These are calculated values, not measured ones: mean nearest-neighbour distance and density of states near the Fermi level for 15 crystals that contain platinum, computed with r2SCAN using GPAW 26.7.0.

```
crystal      structure  mean nearest-neighbour distance (Å)  DOS within 0.2 eV of the Fermi level (states/eV per atom)
PtB           P6_3/mmc                               1.9805                                                       0.36
PtS           wurtzite                               2.3217                                                       0.75
CoNiPt2Si4          Pm                               2.3218                                                       0.28
CoPt3Si3Ge          Pm                               2.3664                                                       0.27
Ni2Pt2SiGe3         Pm                               2.3674                                                       0.34
HfCoPt2Si4          Pm                               2.3691                                                       0.40
LaPt3B          P6/mmm                               2.4267                                                       0.41
Pt4SiPb3            Pm                               2.5772                                                       0.34
TaPtGe          P4/nmm                               2.6156                                                       0.65
VPt               Pmma                               2.6730                                                       0.98
CoPtW2            Pmm2                               2.6840                                                       0.53
LaGa2Pt3        P6/mmm                               2.6914                                                       0.33
TiZnPt2        Heusler                               2.6923                                                       0.61
Al5Pt           P4/mmm                               2.7525                                                       0.36
CdPt            P4/mmm                               2.8459                                                       0.24
```

PtB sits at the low end with a mean nearest-neighbour distance of 1.9805 Å, and CdPt at the high end with 2.8459 Å. There is no clear trend between the mean nearest-neighbour distance and the density of states near the Fermi level here. A close match in mean nearest-neighbour distance does not mean a close density of states near the Fermi level. PtS and CoNiPt2Si4 have 2.3217 Å and 2.3218 Å, but 0.75 states/eV per atom and 0.28 states/eV per atom.